For each of 15 point defects in crystals that contain carbon, the workflow calculated the change in volume per atom and distance to the site's neighbours with SevenNet-l3i5, using SevenNet. The results are collected in the following table.

```json
[
  {"crystal": "MoSi4C5", "crystal structure": "P3m1", "defect": "Sb-doped, cell of 40 atoms", "change in volume (%)": 2.4, "mean distance to neighbours (Å)": 2.090},
  {"crystal": "Zr3TiWC5", "crystal structure": "R3m", "defect": "16.7% Hf", "change in volume (%)": -0.4, "mean distance to neighbours (Å)": 2.308},
  {"crystal": "Ti7CN6", "crystal structure": "R-3m", "defect": "14.3% Zr", "change in volume (%)": 3.7, "mean distance to neighbours (Å)": 2.259},
  {"crystal": "Nb3AlCN3", "crystal structure": "Pmm2", "defect": "P-doped, cell of 32 atoms", "change in volume (%)": 3.5, "mean distance to neighbours (Å)": 2.424},
  {"crystal": "Ti3CN2", "crystal structure": "P-3m1", "defect": "O-doped, cell of 24 atoms", "change in volume (%)": 0.2, "mean distance to neighbours (Å)": 2.210},
  {"crystal": "ZrSiC2", "crystal structure": "P3m1", "defect": "11.1% Ga", "change in volume (%)": 1.4, "mean distance to neighbours (Å)": 2.119},
  {"crystal": "TaNb2C3", "crystal structure": "P2/m", "defect": "Ti-doped, cell of 24 atoms", "change in volume (%)": -0.7, "mean distance to neighbours (Å)": 2.221},
  {"crystal": "NbW2CN2", "crystal structure": "P3m1", "defect": "Ti-doped, cell of 24 atoms", "change in volume (%)": -0.8, "mean distance to neighbours (Å)": 2.263},
  {"crystal": "Hf3CN2", "crystal structure": "C2/c", "defect": "F-doped, cell of 36 atoms", "change in volume (%)": 0.4, "mean distance to neighbours (Å)": 2.375},
  {"crystal": "TaNbC", "crystal structure": "P3m1", "defect": "16.7% Sc", "change in volume (%)": 1.3, "mean distance to neighbours (Å)": 2.246},
  {"crystal": "SiC", "crystal structure": "R3m", "defect": "4.17% B", "change in volume (%)": -1.2, "mean distance to neighbours (Å)": 1.795},
  {"crystal": "V2AlC", "crystal structure": "P6_3/mmc", "defect": "Pb-doped, cell of 32 atoms", "change in volume (%)": 2.2, "mean distance to neighbours (Å)": 2.887},
  {"crystal": "VInC2", "crystal structure": "P3m1", "defect": "6.25% N", "change in volume (%)": -0.5, "mean distance to neighbours (Å)": 1.877},
  {"crystal": "C", "crystal structure": "diamond", "defect": "Si-doped, cell of 32 atoms", "change in volume (%)": 4.1, "mean distance to neighbours (Å)": 1.732},
  {"crystal": "Si2CO6", "crystal structure": "C2", "defect": "25% B", "change in volume (%)": 1.1, "mean distance to neighbours (Å)": 1.463}
]
```

Among all entries, Pb-doped V2AlC shows the largest distance to the site's neighbours and Si2CO6 with 25% B the smallest distance to the site's neighbours, with values of 2.887 Å and 1.463 Å respectively. Within this set of crystals, the change in volume per atom does not depend on the distance to the site's neighbours in any evident manner. If the crystals that contain silicon are taken separately, their 4 values of distance to the site's neighbours average 1.867 Å, whereas the others average 2.255 Å.